Calculations with optB86b-vdW in VASP gave minimum direct gap and effective electron mass for 7 crystals that contain gallium. The table collects the results. The crystal structures had been relaxed beforehand with PBEsol. No calculation enters the mean atomic mass. It is fixed by the composition.

```
crystal	structure	minimum direct gap (eV)	mean atomic mass (u)	electron mass (mₑ)
VGaC2	R3m	1.37	36.17	0.56
AlGaCu2O4	P-3m1	2.24	35.97	0.55
YGaN2	R-3m	1.97	46.66	0.42
BaHfGa2O6	I-42m	2.75	55.13	0.41
Al2GaInN4	P3m1	0.95	36.82	0.24
GaInO3	C2/m	1.49	46.51	0.19
AlGa2In3P6	P31m	1.00	58.06	0.13
```

Of the crystals in the table, VGaC2 has the largest effective electron mass, at 0.56 mₑ. The smallest effective electron mass belongs to AlGa2In3P6, at 0.13 mₑ. The table shows a tendency. As the effective electron mass grows, the mean atomic mass mostly falls.

The tendency fails for YGaN2 and Al2GaInN4. The effective electron mass is 0.42 mₑ for YGaN2 and 0.24 mₑ for Al2GaInN4. The mean atomic mass is 46.66 u for YGaN2 and 36.82 u for Al2GaInN4, so that of YGaN2 is higher. Averaged over the 3 crystals that contain indium, the effective electron mass is 0.19 mₑ. Averaged over the others, it is 0.48 mₑ.